# The elastic constant C33, Debye temperature and volume per atom of crystals of space group I-4

The following table gives the elastic constant C33, Debye temperature and volume per atom of 9 crystals of space group I-4. Every value in it was calculated with PBEsol in GPAW.

| crystal | C33 (GPa) | elastic Debye temperature (K) | volume per atom (Å³) |
|---|---|---|---|
| GaInCdTe4 | 43.3 | 175 | 32.4 |
| InAsS4 | 30.5 | 196 | 25.0 |
| ZnGaInSe4 | 56.4 | 229 | 24.9 |
| Si4Ge5Sn | 125.8 | 397 | 22.6 |
| GaCuHg2S4 | 87.0 | 231 | 21.8 |
| LiBePS4 | 49.4 | 371 | 18.8 |
| Be2SiGeP4 | 162.7 | 608 | 17.0 |
| AlPO4 | 59.0 | 406 | 15.6 |
| YTaSi2O8 | 318.9 | 629 | 9.9 |

I find the largest volume per atom for GaInCdTe4, at 32.4 Å³, and the smallest for YTaSi2O8, at 9.9 Å³. On the whole, crystals with a higher Debye temperature have a smaller volume per atom, though the rule is not strict.

I would point to Si4Ge5Sn and GaCuHg2S4 as a case that goes against this. Although Si4Ge5Sn has the higher Debye temperature (397 K, compared with 231 K), its volume per atom (22.6 Å³) is larger than that of GaCuHg2S4 (21.8 Å³). If I average the volume per atom over the 3 crystals that contain indium, I get 27.4 Å³. For the rest the mean is 17.6 Å³.